The table below gives the shear modulus, Debye temperature and elastic constant C12 of 16 crystals of space group Fm-3m, calculated with PBEsol in Quantum ESPRESSO 7.5.

| crystal | shear modulus (GPa) | elastic Debye temperature (K) | C12 (GPa) |
|---|---|---|---|
| Cs2SnF6 | 5.81 | 139.37 | 10.7 |
| Cs2GeF6 | 6.68 | 155.29 | 12.7 |
| Cs2NiF6 | 7.38 | 164.90 | 13.4 |
| Rb2PtH6 | 7.52 | 175.67 | 10.9 |
| NaSbF6 | 8.78 | 219.64 | 5.7 |
| NaPF6 | 9.25 | 270.37 | 6.2 |
| K2PtH6 | 9.53 | 222.40 | 12.2 |
| Cs2InAgF6 | 13.65 | 201.11 | 37.1 |
| Sr2RuH6 | 33.41 | 398.83 | 24.9 |
| CuAg7 | 41.88 | 263.94 | 108.9 |
| Ca2FeH6 | 46.89 | 636.90 | 25.6 |
| ZnWPb2O6 | 48.15 | 316.25 | 125.9 |
| AlPt7 | 79.08 | 274.96 | 232.6 |
| Ca2MgSO6 | 101.14 | 782.22 | 96.1 |
| BaGe2PbO6 | 113.97 | 537.44 | 117.4 |
| Cs2TaNbO6 | 122.93 | 550.40 | 96.9 |

The highest Debye temperature in the table belongs to Ca2MgSO6, at 782.22 K, and the lowest to Cs2SnF6, at 139.37 K. You will see that shear modulus and Debye temperature tend to rise together: where the shear modulus is higher, the Debye temperature is mostly higher as well. Cs2InAgF6 and NaPF6 run against this: Cs2InAgF6 has the higher shear modulus (13.65 GPa against 9.25 GPa), yet its Debye temperature is lower (201.11 K against 270.37 K). The 4 crystals that contain oxygen have a mean Debye temperature of 546.58 K. For the others the mean is 260.28 K.